**Table of elastic constant C11 and minimum optical phonon frequency for crystals of space group P3m1 that contain sulfur**

The table lists the elastic constant C11 and minimum optical phonon frequency of 9 crystals of space group P3m1 that contain sulfur, calculated with Stillinger-Weber in LAMMPS.

<table>
<tr><th>crystal</th><th>C11 (GPa)</th><th>min. optical phonon at Γ (cm⁻¹)</th></tr>
<tr><td>CdHgS2</td><td>110</td><td>74.5</td></tr>
<tr><td>Zn4TeSe2S</td><td>151</td><td>51.9</td></tr>
<tr><td>Cd5HgSeS5</td><td>112</td><td>37.3</td></tr>
<tr><td>Cd6TeSe2S3</td><td>98</td><td>35.1</td></tr>
<tr><td>Cd3HgTe3S</td><td>76</td><td>33.9</td></tr>
<tr><td>Cd4Hg2SeS5</td><td>110</td><td>33.5</td></tr>
<tr><td>Zn6CdHgS8</td><td>125</td><td>27.7</td></tr>
<tr><td>Cd7HgTe2S6</td><td>99</td><td>26.3</td></tr>
<tr><td>Zn5Hg3S8</td><td>130</td><td>23.9</td></tr>
</table>

In this table, no clear link between the elastic constant C11 and the minimum optical phonon frequency can be seen. Looking at the minimum optical phonon frequency column, the highest value belongs to CdHgS2 (74.5 cm⁻¹) and the lowest to Zn5Hg3S8 (23.9 cm⁻¹).